# Tabulated surface energy and mean nearest-neighbour distance for films that contain zirconium

For 20 films that contain zirconium, the surface energy and mean nearest-neighbour distance were computed with MACE using MACE-MPA-0. The values are collected in the table below.

```
crystal           crystal structure    film  surface energy (J/m²)  mean nearest-neighbour distance (Å)
ZrB12(001)                    Fm-3m   7.4 Å                    3.1                                 1.74
ZrTiN2O(010)                     Cc   8.1 Å                    1.2                                 1.97
ZrO2(100)                  I4_1/amd   4.0 Å                    0.7                                 2.02
ZrTi2NbN4(11-20)                R3m   7.7 Å                    2.2                                 2.08
ZrTi2N3(110)                 I4/mmm   4.4 Å                    1.4                                 2.10
ZrMoN2(11-20)                 P-6m2   6.0 Å                    1.3                                 2.11
BaSrZr2O6(100)                I-42m   5.8 Å                    0.8                                 2.13
BaCaZr2O6(100)                 Imm2   8.8 Å                    1.0                                 2.14
ZrTaC2(010)                    C2/m   6.4 Å                    2.9                                 2.14
BaLa2ZrO6(001)               P2_1/c   6.0 Å                    0.7                                 2.15
Zr4CN3(010)                    C2/m   6.4 Å                    2.4                                 2.18
Zr2Hf3TiN6(100)                C2/m  14.2 Å                    2.4                                 2.18
ZrHf2C3(10-10)                P-3m1  11.4 Å                    3.6                                 2.23
ZrCoSb(110)            half-Heusler   4.3 Å                    1.5                                 2.49
ZrTaIr2Si2(100)              Pmn2_1   3.9 Å                    2.3                                 2.53
ZrHfPdPtSi2(010)             Pmc2_1  15.1 Å                    2.0                                 2.56
ZrHfSe4(11-20)                 R-3m   5.0 Å                    0.0                                 2.63
ZrNi(010)                      Cmcm  19.7 Å                    1.4                                 2.65
Zr3Ga2(100)                  P4/mbm   7.3 Å                    1.8                                 2.75
ZrTe(11-20)               NiAs type   5.5 Å                    0.8                                 2.85
```

The surface energy gives little indication of the mean nearest-neighbour distance here.